Results for crystals that contain calcium: band gap and effective hole mass

For 11 crystals that contain calcium, the band gap and effective hole mass were computed at the mBJ level in VASP 6.6.1 and are listed here. Structure relaxation had been done in advance, with r2SCAN.

| crystal | structure | band gap (eV) | hole mass (mₑ) |
|---|---|---|---|
| CaZnC2O6 | R-3 | 6.609 | 2.7 |
| CaZrO3 | Cmcm | 4.641 | 1.0 |
| CaZrIn2O6 | R32 | 4.107 | 1.7 |
| CaHf2SnO6 | Amm2 | 3.899 | 0.9 |
| Ca3HfTi2O9 | P-3m1 | 3.427 | 1.5 |
| SrCa2Ti3O9 | Amm2 | 3.043 | 1.4 |
| Ca2NbBiO6 | I4/m | 2.568 | 0.5 |
| CaHgSO | P6_3mc | 2.062 | 0.8 |
| CaAlBiO | P6_3mc | 1.725 | 0.3 |
| CaBi2O6 | Pmn2_1 | 1.012 | 3.5 |
| CaCdBi4O12 | Pm | 0.902 | 2.3 |

The effective hole mass was largest for CaBi2O6 (3.5 mₑ) and smallest for CaAlBiO (0.3 mₑ). No clear trend linked the effective hole mass to the band gap in this set of crystals.

The calculations did not establish that every crystal here can be made. Several are so far only on paper.